# Minimum optical phonon frequency and mean nearest-neighbour distance of crystals that contain sulfur

This table lists 9 crystals that contain sulfur. For each one it gives the minimum optical phonon frequency and mean nearest-neighbour distance. All values were calculated with HSE06 in the unnamed code.

| crystal | min. optical phonon at Γ (cm⁻¹) | mean nearest-neighbour distance (Å) |
|---|---|---|
| MnCu2SiS4 (Pmn2_1) | 59.89 | 2.22 |
| Sc2S3 (C2/m) | 82.56 | 2.51 |
| GaInCu2S4 (I-4) | 74.72 | 2.33 |
| HfZnCu2S4 (I-42m) | 67.42 | 2.35 |
| AlWS4 (C2/m) | 83.09 | 2.31 |
| In2CuAgS4 (I-4) | 51.36 | 2.41 |
| Ba2HfSe2S2 (I4/mmm) | 57.54 | 2.76 |
| HfS2 (Pca2_1) | 72.03 | 2.53 |
| ZnCu2SiS4 (Pmn2_1) | 64.74 | 2.21 |

Compare the mean nearest-neighbour distance with the minimum optical phonon frequency. There's no clear pattern in this table. For the mean nearest-neighbour distance, the two ends are Ba2HfSe2S2 at 2.76 Å and ZnCu2SiS4 at 2.21 Å.